## Computed change in volume per atom and distance to the site's neighbours for a set of point defects in crystals that contain indium

For 11 point defects in crystals that contain indium, the table reports the change in volume per atom and distance to the site's neighbours. All entries come from r2SCAN+D4 calculations that we run in the unnamed plane-wave code.

| crystal | crystal structure | defect | change in volume (%) | mean distance to neighbours (Å) |
|---|---|---|---|---|
| InP | rock salt | Al-doped, cell of 32 atoms | −1.3 | 2.5869 |
| InAs | Imm2 | Zn-doped, +2.25% biaxial strain in the (110) plane, cell of 32 atoms | −1.3 | 2.5255 |
| In6SbAs5 | Pm | 16.7% Cd | −0.7 | 2.6366 |
| InN | wurtzite | Se-doped, cell of 48 atoms | 0.2 | 2.0918 |
| Zn3AlInO6 | R3m | Ga-doped, cell of 44 atoms | 0.6 | 1.8834 |
| In3AsP2 | P3m1 | Si-doped, cell of 24 atoms | 0.6 | 2.5641 |
| In4TeSeS2 | P3m1 | Bi-doped, −1.5% biaxial strain in the (0001) plane, cell of 32 atoms | 0.7 | 2.8875 |
| In4CuAg | I422 | 25% Mg | 0.9 | 2.8847 |
| In2O3 | R-3c | 25% Au | 1.1 | 2.2211 |
| AlInP2 | P-4m2 | Mg-doped, cell of 32 atoms | 1.1 | 2.5099 |
| InAgS2 | Pna2_1 | Br-doped, cell of 32 atoms | 2.6 | 2.8778 |

The change in volume per atom and the distance to the site's neighbours show no clear relation in this table. The largest distance to the site's neighbours belongs to Bi-doped In4TeSeS2 (2.8875 Å) and the smallest distance to the site's neighbours to Ga-doped Zn3AlInO6 (1.8834 Å).